## Calculated elastic constant C13, elastic constant C11 and maximum zone-centre phonon frequency without LO shift, crystals of space group P4/nmm

Calculated values of elastic constant C13, elastic constant C11 and maximum zone-centre phonon frequency without LO shift for 14 crystals of space group P4/nmm are given below. All runs used PBEsol in VASP.

```json
[
  {"crystal": "LaVBN", "C13 (GPa)": 82, "C11 (GPa)": 224, "max. phonon at Γ, no LO shift (cm⁻¹)": 1021.8},
  {"crystal": "PbHCl", "C13 (GPa)": 36, "C11 (GPa)": 83, "max. phonon at Γ, no LO shift (cm⁻¹)": 821.8},
  {"crystal": "HfSiO", "C13 (GPa)": 90, "C11 (GPa)": 331, "max. phonon at Γ, no LO shift (cm⁻¹)": 529.3},
  {"crystal": "YClO", "C13 (GPa)": 66, "C11 (GPa)": 170, "max. phonon at Γ, no LO shift (cm⁻¹)": 520.7},
  {"crystal": "NbSiAs", "C13 (GPa)": 86, "C11 (GPa)": 302, "max. phonon at Γ, no LO shift (cm⁻¹)": 427.6},
  {"crystal": "VSiGe", "C13 (GPa)": 84, "C11 (GPa)": 245, "max. phonon at Γ, no LO shift (cm⁻¹)": 375.9},
  {"crystal": "CaIF", "C13 (GPa)": 9, "C11 (GPa)": 80, "max. phonon at Γ, no LO shift (cm⁻¹)": 330.5},
  {"crystal": "NiIrGe", "C13 (GPa)": 203, "C11 (GPa)": 277, "max. phonon at Γ, no LO shift (cm⁻¹)": 292.5},
  {"crystal": "NiPtGe", "C13 (GPa)": 168, "C11 (GPa)": 258, "max. phonon at Γ, no LO shift (cm⁻¹)": 286.8},
  {"crystal": "BaBrF", "C13 (GPa)": 35, "C11 (GPa)": 71, "max. phonon at Γ, no LO shift (cm⁻¹)": 262.5},
  {"crystal": "LaGaRu", "C13 (GPa)": 28, "C11 (GPa)": 151, "max. phonon at Γ, no LO shift (cm⁻¹)": 235.8},
  {"crystal": "MgTlBi", "C13 (GPa)": 19, "C11 (GPa)": 56, "max. phonon at Γ, no LO shift (cm⁻¹)": 211.1},
  {"crystal": "MgInBi", "C13 (GPa)": 18, "C11 (GPa)": 49, "max. phonon at Γ, no LO shift (cm⁻¹)": 205.8},
  {"crystal": "RbZnBi", "C13 (GPa)": 12, "C11 (GPa)": 38, "max. phonon at Γ, no LO shift (cm⁻¹)": 151.0}
]
```

Of the crystals in the table, HfSiO had the highest elastic constant C11 (331 GPa) and RbZnBi the lowest elastic constant C11 (38 GPa). Crystals with a higher elastic constant C13 mostly had a higher elastic constant C11 as well. Against this tendency, the elastic constant C11 of NiIrGe (277 GPa) was lower than that of HfSiO (331 GPa), even though NiIrGe had the higher elastic constant C13 (203 GPa against 90 GPa). The 3 crystals that contain silicon had a mean elastic constant C11 of 293 GPa. The others had a mean of 132 GPa.